## Mean nearest-neighbour distance and bulk modulus of crystals with the zinc-blende structure

In the table, 6 crystals with the zinc-blende structure are given with their mean nearest-neighbour distance and bulk modulus, which were obtained from RPBE+D3 calculations in VASP.

```
crystal  mean nearest-neighbour distance (Å)  bulk modulus (GPa)
InN                                   2.1882               114.4
InP                                   2.5737                59.1
InAs                                  2.6709                48.8
GaSb                                  2.6788                47.6
GaBi                                  2.7795                38.4
InSb                                  2.8609                38.1
```

Among the listed crystals, the mean nearest-neighbour distance is largest for InSb, at 2.8609 Å, and smallest for InN, at 2.1882 Å. The sequence of crystals by bulk modulus is reproduced exactly, but backwards, in their sequence by mean nearest-neighbour distance. When one element is replaced by the next one down its group, the mean nearest-neighbour distance rises at each step: InN 2.1882 Å, InP 2.5737 Å, InAs 2.6709 Å, InSb 2.8609 Å.